The following table contains calculated values of the formation energy, mean nearest-neighbour distance and density for 10 crystals that contain molybdenum. The calculations were carried out in GPAW with PBEsol. Unlike the other columns, the mean atomic mass was not calculated but derived from the formula.

| crystal | structure | formation energy (eV/atom) | mean nearest-neighbour distance (Å) | density (g/cm³) | mean atomic mass (u) |
|---|---|---|---|---|---|
| BaMoO4 | I4_1/a | −2.59 | 1.926 | 5.007 | 49.5 |
| ZrMoN2 | P-3m1 | −1.03 | 2.204 | 8.274 | 53.8 |
| HfMo5N6 | P-6m2 | −0.56 | 2.144 | 10.180 | 61.9 |
| TaWMoSi6 | Cm | −0.51 | 2.620 | 8.463 | 69.9 |
| W3MoSi8 | P2/m | −0.48 | 2.594 | 9.012 | 72.7 |
| TaMo3CN | Cm | −0.35 | 2.099 | 11.099 | 82.5 |
| InMo3Te3 | P6_3/m | −0.23 | 2.821 | 7.658 | 112.2 |
| W3Mo | P2/m | 0.00 | 2.723 | 17.223 | 161.9 |
| Ru3Mo | Pmmm | 0.07 | 2.660 | 11.969 | 99.8 |
| MoP2 | Pa-3 | 0.21 | 2.311 | 5.050 | 52.6 |

Of the crystals listed, InMo3Te3 has the largest mean nearest-neighbour distance, at 2.821 Å, and BaMoO4 the smallest, at 1.926 Å. A larger mean nearest-neighbour distance tends to go with a higher mean atomic mass in this table. An exception is found in MoP2 and TaMo3CN: MoP2 has the larger mean nearest-neighbour distance of the two (2.311 Å against 2.099 Å), yet its mean atomic mass is lower than that of TaMo3CN (52.6 u against 82.5 u).